**Point defects in crystals that contain zinc compared by maximum shift of a host atom and outward shift of the neighbours**

Below are 17 point defects in crystals that contain zinc. For each, maximum shift of a host atom and outward shift of the neighbours were computed with SevenNet-l3i5 in SevenNet.

```
crystal,crystal structure,defect,max. shift of a host atom (Å),mean outward shift of neighbours (Å)
ZnTe,zinc blende,"Te vacancy, cell of 31 atoms",1.16,-0.012
Zn2Cd2TeS3,Pmm2,"Cd vacancy (next to 2 S and 2 Te), cell of 31 atoms",0.51,-0.285
ZnHgS2,P3m1,"Zn vacancy (site 3 of 3), cell of 35 atoms",0.14,0.041
Mg4Zn3O7,Cm,"O vacancy (site 1 of 7), cell of 27 atoms",0.17,-0.095
ZnCdTe2,R3m,"Te vacancy (next to 3 Cd and 1 Zn), cell of 27 atoms",0.87,-0.470
Zn2NiCu,Pmmm,"Ni vacancy, cell of 31 atoms",0.07,-0.011
MgZnO2,R3m,"Zn-on-Mg antisite, +3% biaxial strain in the (0001) plane, cell of 28 atoms",0.02,0.014
ZnS,P6_3mc,"Zn vacancy (site 2 of 3), cell of 35 atoms",0.10,-0.054
MgZn2O3,I-4m2,"Mg-on-Zn antisite, −2.4% biaxial strain in the (001) plane, cell of 30 atoms",0.03,-0.018
Zn3Cd3TeS5,P3m1,"S vacancy (site 1 of 5), cell of 35 atoms",0.78,0.111
ZnSiP2,I-42d,"P-on-Zn antisite, cell of 32 atoms",0.14,0.137
Zn2SeS,R3m,"Zn vacancy (next to 3 S and 1 Se), cell of 27 atoms",0.17,-0.040
Mg2Zn3O5,R3m,"Zn vacancy (site 3 of 3), cell of 29 atoms",0.33,0.293
ZnCd2HgTe4,I-4,"Hg-on-Cd antisite (site 1 of 2), cell of 40 atoms",0.02,0.015
Cu2ZnSnS4,I-42m,"Zn vacancy, cell of 31 atoms",0.09,-0.086
MgZn4O5,R3m,"Zn vacancy (site 1 of 4), cell of 29 atoms",0.29,0.263
Zn5Se2S3,Cm,"Se vacancy (site 2 of 2), cell of 29 atoms",0.71,-0.080
```

Across these rows, outward shift of the neighbours and maximum shift of a host atom vary without a clear pattern. Of the crystals, 5 contain tellurium. Their mean maximum shift of a host atom is 0.67 Å, against 0.19 Å for the others.